### Films that contain magnesium: surface energy and mean nearest-neighbour distance

Here are surface energy and mean nearest-neighbour distance of 7 films that contain magnesium. Every number comes from a PET-OMat-S calculation in UPET.

| crystal | crystal structure | film | surface energy (J/m²) | mean nearest-neighbour distance (Å) |
|---|---|---|---|---|
| MgCd3(0001) | P6_3/mmc | 7.6 Å | 0.4 | 3.100 |
| CaMgGe(110) | half-Heusler | 19.2 Å | 0.7 | 2.885 |
| Mg2Zn3Te5(010) | R3m | 6.6 Å | 0.3 | 2.667 |
| MgAl2AgAu2(10-10) | P-3m1 | 3.9 Å | 1.0 | 2.640 |
| Mg2InCuS4(100) | I-42m | 14.0 Å | 1.0 | 2.398 |
| MgO(11-20) | wurtzite | 6.6 Å | 1.3 | 1.938 |
| MgGeN2(11-20) | P3m1 | 4.8 Å | 1.2 | 1.861 |

Surface energy ranges from 0.3 J/m² for Mg2Zn3Te5(010) to 1.3 J/m² for MgO(11-20). Surface energy and mean nearest-neighbour distance run against each other here: a higher surface energy mostly comes with a smaller mean nearest-neighbour distance. The tendency breaks for MgCd3(0001) and Mg2Zn3Te5(010). Although the surface energy of MgCd3(0001) (0.4 J/m²) is higher than that of Mg2Zn3Te5(010) (0.3 J/m²), the mean nearest-neighbour distance of MgCd3(0001) (3.100 Å) is larger than that of Mg2Zn3Te5(010) (2.667 Å).